## Density and formation energy across crystals of three elements

Calculated density and formation energy for 8 crystals of three elements. Method: r2SCAN. Code: unnamed code.

| crystal | structure | density (g/cm³) | formation energy (eV/atom) |
|---|---|---|---|
| LaVO4 | I4_1/a | 5.22 | -3.2705 |
| K2PbO3 | Cmcm | 4.91 | -1.3561 |
| TiSiGe | P2/c | 5.52 | -0.4477 |
| Ga2InAs3 | Imm2 | 5.40 | -0.4234 |
| TaCd2N3 | C2/m | 9.85 | -0.2845 |
| FePd4Pt3 | I4/mmm | 14.95 | -0.1276 |
| Cu2AgRh | P3m1 | 10.29 | 0.1426 |
| ZnGa2As2 | Cmmm | 6.20 | 0.1495 |

For formation energy, ZnGa2As2 is at the top with 0.1495 eV/atom and LaVO4 at the bottom with -3.2705 eV/atom. Crystals with a higher formation energy mostly have a higher density too. Not without exceptions. ZnGa2As2 and FePd4Pt3 go against this. Formation energy: 0.1495 eV/atom for ZnGa2As2, -0.1276 eV/atom for FePd4Pt3. Density: 6.20 g/cm³ for ZnGa2As2, 14.95 g/cm³ for FePd4Pt3. So ZnGa2As2 has the higher formation energy but the lower density.